Calculated values of electronic permittivity, Poisson's ratio and minimum optical phonon frequency across crystals that contain arsenic

For 11 crystals that contain arsenic, the table reports the electronic permittivity, Poisson's ratio and minimum optical phonon frequency. All entries come from PBE calculations that we run in VASP.

```
crystal           electronic relative permittivity  Poisson's ratio  min. optical phonon at Γ (cm⁻¹)
CaCdAsBr (Pmm2)                              5.705            0.358                               30
HfTl2As2S6 (P-3)                             8.021            0.285                               31
BaCa2AsP (P4mm)                              6.454            0.350                               35
CaNbAsO6 (P312)                              4.297            0.302                               38
BaNbAsO6 (P312)                              4.077            0.321                               39
K2Ca2AsP (P4mm)                              5.715            0.297                               48
Al3As2P (P3m1)                               9.035            0.255                               68
Al4AsP3 (Cm)                                 8.469            0.259                               91
Al4AsP3 (P-43m)                              8.456            0.259                              121
Al5AsP4 (I-4)                                8.417            0.257                              138
Li3As (Fm-3m)                                8.674            0.176                              180
```

A higher electronic permittivity mostly goes with a lower Poisson's ratio in this set. Compared with BaNbAsO6, CaCdAsBr has a higher electronic permittivity (5.705 against 4.077), yet a higher Poisson's ratio (0.358 against 0.321), contrary to the trend. The trend also fails for BaCa2AsP relative to CaNbAsO6. For BaCa2AsP we obtain an electronic permittivity of 6.454 and a Poisson's ratio of 0.350, and for CaNbAsO6 the values are 4.297 and 0.302. Thus BaCa2AsP has the higher electronic permittivity but the higher Poisson's ratio. The 4 crystals that contain calcium have a mean Poisson's ratio of 0.327, and the remaining ones a mean Poisson's ratio of 0.259. The table spans Poisson's ratio values between 0.176, for Li3As, and 0.358, for CaCdAsBr.

The results do not establish that every crystal here can be made, and some are known only from calculations.